The table lists the elastic constant C13, longitudinal speed of sound and transverse speed of sound of 11 crystals of space group I4/mmm, calculated with PET-OMat-S in UPET 0.3.1.

```
crystal   C13 (GPa)  longitudinal speed of sound (km/s)  transverse speed of sound (km/s)
TiH2         111.86                                 6.1                               1.6
K3Fe2Cl7      16.32                                 3.8                               2.0
K3Co2Cl7      19.05                                 4.0                               2.1
FeCo2Ni2     138.15                                 5.5                               2.7
V3Cu2        115.37                                 5.8                               2.8
Mn3Fe2       160.83                                 5.8                               2.9
FeCo2Ni      135.81                                 5.7                               3.1
FeNi2        130.25                                 5.6                               3.1
Mn4Al3       120.34                                 7.1                               4.3
Al2Fe        101.96                                 7.5                               4.5
Sc4InN5      110.76                                 8.4                               5.0
```

No clear relation between transverse speed of sound and elastic constant C13 was seen in this table. The 3 crystals that contain nickel had a mean elastic constant C13 of 134.74 GPa, the others one of 94.56 GPa.